Calculated density, volume per atom and formation energy for crystals of space group Pmma

Calculations with SevenNet-l3i5 in SevenNet gave the density, volume per atom and formation energy listed here. The table holds 8 crystals of space group Pmma.

| crystal | density (g/cm³) | volume per atom (Å³) | formation energy (eV/atom) |
|---|---|---|---|
| CuAuSn2 | 9.58 | 21.6 | -0.08 |
| Pd2SiGe | 8.38 | 15.5 | -0.40 |
| LaTiNO2 | 6.17 | 12.5 | -2.69 |
| LuYAl2O6 | 6.68 | 10.3 | -3.30 |
| LaZrNO2 | 6.19 | 14.8 | -2.59 |
| ZnCdSnO4 | 6.36 | 13.4 | -1.42 |
| LaHfNO2 | 8.43 | 14.3 | -2.75 |
| LaScAl4 | 3.92 | 20.6 | -0.48 |

In this table, density and volume per atom show no clear relation. Density is the mean atomic mass divided by the volume per atom. With mass in u and volume in Å³, multiply by 1.6605 to get g/cm³. The mean density is 6.18 g/cm³ for the 4 crystals that contain lanthanum, and 7.75 g/cm³ for the others.